Calculated Young's modulus and volume per atom of crystals of space group Pm that contain antimony

The following table contains calculated values of Young's modulus and volume per atom for 10 crystals of space group Pm that contain antimony. The calculations were carried out in UPET 0.3.1 with PET-OMat-S. The mean atomic mass in the table is not a result of the calculations. It follows directly from the formula.

```
crystal         mean atomic mass (u)  Young's modulus (GPa)  volume per atom (Å³)
AlGa2InSb4                      96.0                     60                  31.7
Al2In2SbAs3                     78.8                     73                  28.0
Al6Sb4AsP                       62.9                     78                  27.3
Al4SbAs2N                       49.2                     95                  20.8
Al2GaInSb2As2                   79.0                     73                  28.3
AlGa4In3Sb8                    101.5                     58                  32.4
AlBSbAs                         58.6                     86                  21.3
In3BSb4                        105.3                     57                  31.2
SbAs3                           86.6                     68                  24.8
Al3Ga4InSb4As4                  78.8                     76                  27.5
```

The lowest Young's modulus in this set, 57 GPa, belongs to In3BSb4, and the highest Young's modulus, 95 GPa, belongs to Al4SbAs2N. When the crystals are compared in pairs, the one with the higher mean atomic mass usually has the lower Young's modulus. For the 7 crystals that contain arsenic, the Young's modulus averages 78 GPa. The remaining crystals average 58 GPa.